Calculated band gap and mean nearest-neighbour distance of single layers

The table collects the calculated band gap and mean nearest-neighbour distance of 13 single layers, obtained with PBE as implemented in the unnamed code.

```
crystal,band gap (eV),mean nearest-neighbour distance (Å)
PbSeO3,3.56,1.846
Al4Ga2Se3S3,2.13,2.391
AgBiP2S6,2.03,2.185
Al4TeSeS2,1.54,2.397
Sc4SeS5,1.29,2.498
Ga6Te3SeS2,1.03,2.507
Co2Br3Cl3,1.02,2.315
SnPb3Te2Se2,0.89,2.900
Ti2Sn2TeSe3S4,0.00,2.534
Ge4Se7S,0.00,2.542
FeBr2,0.00,2.623
SrHfSe6,0.00,2.811
TaNbMo2Se8,0.00,2.566
```

Crystals with a larger mean nearest-neighbour distance tend to have a smaller band gap. One deviation is seen for SnPb3Te2Se2 compared with Ti2Sn2TeSe3S4: the mean nearest-neighbour distance is larger for SnPb3Te2Se2 (2.900 Å) than for Ti2Sn2TeSe3S4 (2.534 Å), whereas the band gap of SnPb3Te2Se2 (0.89 eV) is larger than that of Ti2Sn2TeSe3S4 (0.00 eV). The largest mean nearest-neighbour distance in the table is found for SnPb3Te2Se2 (2.900 Å), and the smallest mean nearest-neighbour distance for PbSeO3 (1.846 Å).